Crystals of three elements: density of states near the Fermi level and Fermi velocity

I calculated the density of states near the Fermi level and Fermi velocity for 11 crystals of three elements with revPBE, using Quantum ESPRESSO 7.5, and list the results below. The mean atomic mass needs no calculation. I derived it from the formula of each crystal.

```
crystal                mean atomic mass (u)  DOS within 0.2 eV of the Fermi level (states/eV per atom)  mean Fermi velocity (×10⁵ m/s)
Co2PI (P-6m2)                         68.94                                                      0.820                            2.85
MnNiSb (half-Heusler)                 78.46                                                      0.288                            7.29
HfNbC2 (P4/mmm)                       73.85                                                      0.305                            6.93
Fe2PI (P-6m2)                         67.39                                                      1.068                            2.32
TiTaCu2 (Pmmm)                        88.98                                                      1.035                            3.73
LiMg2Pt (Heusler)                     62.66                                                      0.379                            8.00
TiCu2Mo (Pmmm)                        67.73                                                      1.074                            3.35
Zn2AlPd (F-43m)                       66.04                                                      0.209                           12.62
Li2AlPd (F-43m)                       36.82                                                      0.379                            8.39
GeSn2C (P-4m2)                        80.52                                                      0.184                            3.79
MnAuSb (half-Heusler)                124.56                                                      0.426                            4.58
```

As a rule, a higher Fermi velocity goes with a lower density of states near the Fermi level here, with some exceptions. Li2AlPd and GeSn2C go against this: Li2AlPd has the higher Fermi velocity of the two (8.39 ×10⁵ m/s against 3.79 ×10⁵ m/s), yet its density of states near the Fermi level is higher (0.379 states/eV per atom against 0.184 states/eV per atom).